### Sheets that contain chlorine and their calculated band gap and electron affinity

Below are calculated values of the band gap and electron affinity for 6 sheets that contain chlorine, obtained with rev-vdW-DF2 in VASP.

| crystal | form | band gap (eV) | electron affinity (eV) |
|---|---|---|---|
| NiCl2O8 | 2 layers | 1.5 | 6.665 |
| CdCoCl4 | single layer | 0.4 | 6.265 |
| BiClO | 2 layers | 2.6 | 5.015 |
| CrCl3 | single layer | 1.8 | 4.992 |
| CdCl2 | 5 layers | 3.4 | 4.665 |
| PbCl2 | turned 180°, Cl over Cl | 3.0 | 4.536 |

On the whole, crystals with a larger electron affinity tend to have a smaller band gap, although the trend is not without exceptions. NiCl2O8 and CdCoCl4 go against this tendency: with an electron affinity of 6.665 eV, NiCl2O8 exceeds CdCoCl4 (6.265 eV) in this respect, yet its band gap, 1.5 eV, is larger than that of CdCoCl4, 0.4 eV.